# Maximum atomic spin moment and gap between filled and empty levels for point defects in crystals that contain silicon

The values in the table are not measured but calculated: maximum atomic spin moment and gap between filled and empty levels for 11 point defects in crystals that contain silicon, obtained with r2SCAN in the unnamed plane-wave code. A relaxation with PBE preceded these calculations and provided the crystal structures.

```
crystal,crystal structure,defect,max. spin moment of an atom (μB),gap between filled and empty levels (eV)
MgZnSi2N4,P2_1,"N vacancy (site 1 of 4), cell of 31 atoms",0.071,0.955
SiO2,P1,"Al-doped, cell of 48 atoms",0.315,0.254
Si3Ge3N8,Pm,"Si vacancy (site 1 of 3), cell of 27 atoms",0.384,0.071
SiGe4SnN8,R3m,"Ge vacancy (4-fold site), cell of 27 atoms",0.637,0.000
Cs3La3Si2I4,Cc,"Ba-doped, cell of 24 atoms",0.171,0.118
Si2GeO6,C2,"B-doped, cell of 36 atoms",0.209,0.222
ZrHfSi2O8,I-4,"P-doped, cell of 24 atoms",0.292,1.084
MgHfSi2O7,C2,"B-doped, cell of 33 atoms",0.444,0.686
In2SiGeO7,Cm,"Hg-doped, cell of 44 atoms",0.166,0.258
Mg2SiGeO6,R3,"Ge vacancy, cell of 39 atoms",0.519,0.000
SnSiO4,C222_1,"F-doped, cell of 24 atoms",0.115,1.160
```

On the whole, the maximum atomic spin moment decreases as the gap between filled and empty levels increases. Check B-doped MgHfSi2O7 and Ba-doped Cs3La3Si2I4 for yourself. B-doped MgHfSi2O7 has the larger gap between filled and empty levels (0.686 eV, against 0.118 eV for Ba-doped Cs3La3Si2I4), yet its maximum atomic spin moment (0.444 μB) is larger than that of Ba-doped Cs3La3Si2I4 (0.171 μB). Another exception is found when we compare P-doped ZrHfSi2O8 with Hg-doped In2SiGeO7. The gap between filled and empty levels of P-doped ZrHfSi2O8 is larger, 1.084 eV against 0.258 eV, but its maximum atomic spin moment is larger: 0.292 μB for P-doped ZrHfSi2O8 and 0.166 μB for Hg-doped In2SiGeO7. Averaged over the 5 crystals that contain germanium, the gap between filled and empty levels is 0.110 eV, against 0.710 eV for the remaining crystals.